**Crystals of space group R3m: Young's moduli**

None of the values in this table are measured. The Young's moduli of these 12 crystals of space group R3m come from PET-MAD-S 1.6 calculations carried out in UPET. One column is not a result of the calculations at all: the mean atomic mass is given by the formula.

| crystal | mean atomic mass (u) | Young's modulus (GPa) |
|---|---|---|
| Al3B2AsP4 | 30.1 | 154.6 |
| RuWC | 99.0 | 332.3 |
| In4SbAs2P | 95.2 | 64.0 |
| Ge2Sn3PbC2 | 91.6 | 42.5 |
| Pb4TeSe3 | 149.2 | 26.8 |
| Li4CuAgP2 | 32.6 | 79.7 |
| SnPb3Te2Se2 | 144.2 | 52.7 |
| SiSnPb3 | 153.7 | 40.5 |
| MgHgS2 | 72.3 | 43.9 |
| Hg2AsI | 150.8 | 20.9 |
| HfSi4PbN8 | 43.6 | 243.3 |
| AlB4P5 | 22.5 | 256.2 |

The highest Young's modulus in the table belongs to RuWC, at 332.3 GPa, and the lowest to Hg2AsI, at 20.9 GPa. In most cases, going to a crystal with a higher mean atomic mass brings a lower Young's modulus. A counterexample is RuWC, which has a higher mean atomic mass than Li4CuAgP2 (99.0 u against 32.6 u) and still a Young's modulus that is higher (332.3 GPa against 79.7 GPa).